**Calculated densities of crystals that contain mercury**

Below are densities for 9 crystals that contain mercury. These are calculated values, obtained with r2SCAN in GPAW 26.7.0. The mean atomic mass is not a calculated result. It follows from the formula.

| crystal | structure | density (g/cm³) | mean atomic mass (u) |
|---|---|---|---|
| Cu2HgSiO4 | Pmn2_1 | 7.22 | 52 |
| KHg2 | Imma | 7.77 | 147 |
| Cd3HgSe2S2 | Cm | 5.79 | 95 |
| ZnCd2Hg3Te6 | P1 | 6.74 | 138 |
| Li2HgSiTeSe3 | Cm | 4.91 | 76 |
| Hg6TeSeS4 | P3m1 | 7.52 | 128 |
| AuHg2 | P4/mmm | 13.36 | 199 |
| MgZnCdHgSe4 | Pm | 5.59 | 90 |
| CdCu4HgSi2O8 | Pm | 6.49 | 47 |

Where the density is higher, the mean atomic mass is mostly higher too. An exception: Cu2HgSiO4 has a higher density than Cd3HgSe2S2 (7.22 g/cm³ against 5.79 g/cm³), yet its mean atomic mass of 52 u is lower than the 95 u of Cd3HgSe2S2. Cd3HgSe2S2 is less dense than Cu2HgSiO4 even though its atoms are heavier. This is because its atoms take up more room, at 27.231 Å³ per atom against 12.065 Å³.